Results for crystals of space group Cm that contain phosphorus: Debye temperature and Young's modulus

Below: Debye temperature and Young's modulus for 11 crystals of space group Cm that contain phosphorus, as calculated with MACE-MPA-0 in MACE.

```
crystal        elastic Debye temperature (K)  Young's modulus (GPa)
B4PN3                                 1094.0                 340.67
Ta3AsP2                                429.6                 313.78
AlB5As2P4                              581.9                 163.64
AlGa5As2P4                             379.1                 107.60
Al8As7P                                378.0                  95.29
Al8In2As5P5                            376.0                  95.01
AlGa2In3P6                             345.0                  93.75
Sc2AlGa3P3N3                           394.0                  92.97
Al2Ga4Sb2AsP3                          330.7                  90.88
AlGa3In2As5P                           277.2                  74.36
AlSbP2                                 251.8                  45.31
```

In most cases, a crystal with a higher Debye temperature also showed a higher Young's modulus. One case ran the other way: Sc2AlGa3P3N3, with the higher Debye temperature (394.0 K against 378.0 K for Al8As7P), had a Young's modulus of 92.97 GPa, lower than the 95.29 GPa of Al8As7P. The Young's modulus ranged from 45.31 GPa for AlSbP2 up to 340.67 GPa for B4PN3.